### Calculated band gaps for crystals that contain oxygen

We calculated the band gaps of 14 crystals that contain oxygen. The method was PBE. The program was GPAW 26.7.0. The results are collected in the table below. The column with the mean atomic mass needs no calculation. You can get it from the formula alone.

| crystal | mean atomic mass (u) | band gap (eV) |
|---|---|---|
| BaMgC2O6 (R-3m) | 28.17 | 4.114 |
| Ta3WO8 (Pmmm) | 71.22 | 0.000 |
| ScBO3 (R-3c) | 20.75 | 4.181 |
| BaMgTe2O7 (Ama2) | 48.08 | 1.955 |
| SiO2 (P6_3/mmc) | 20.03 | 5.311 |
| Ca2SiCO6 (R32) | 21.62 | 3.742 |
| ZrSi3O8 (R3m) | 25.29 | 4.535 |
| WO2 (rutile) | 71.95 | 0.000 |
| SrZrO3 (Pnma) | 45.37 | 3.713 |
| Ba2TiVO6 (P4/mmm) | 46.95 | 0.000 |
| LaTiSeO2 (P4/mmm) | 59.55 | 0.000 |
| Ca2CuAsO4 (P4/mmm) | 35.33 | 0.000 |
| Li2PdO2 (Immm) | 30.46 | 1.113 |
| NbO2 (C2/m) | 41.63 | 0.000 |

Look at Ca2SiCO6 and SrZrO3. They nearly share the same band gap: 3.742 eV against 3.713 eV. But the mean atomic mass of Ca2SiCO6 is 21.62 u, while that of SrZrO3 is 45.37 u. There is a tendency in the table. Crystals with a larger band gap generally show a lower mean atomic mass. It holds for most crystals, but not necessarily for all.

Here is one exception. The band gap of BaMgTe2O7 is 1.955 eV, and that of Ca2CuAsO4 is 0.000 eV. So BaMgTe2O7 has the larger band gap. But the mean atomic mass of BaMgTe2O7 is higher: 48.08 u, compared with 35.33 u for Ca2CuAsO4. Let us compare averages. The 3 crystals that contain silicon have a mean band gap of 4.529 eV. The rest have a mean band gap of 1.371 eV.

A measured band gap is usually larger than one calculated with PBE.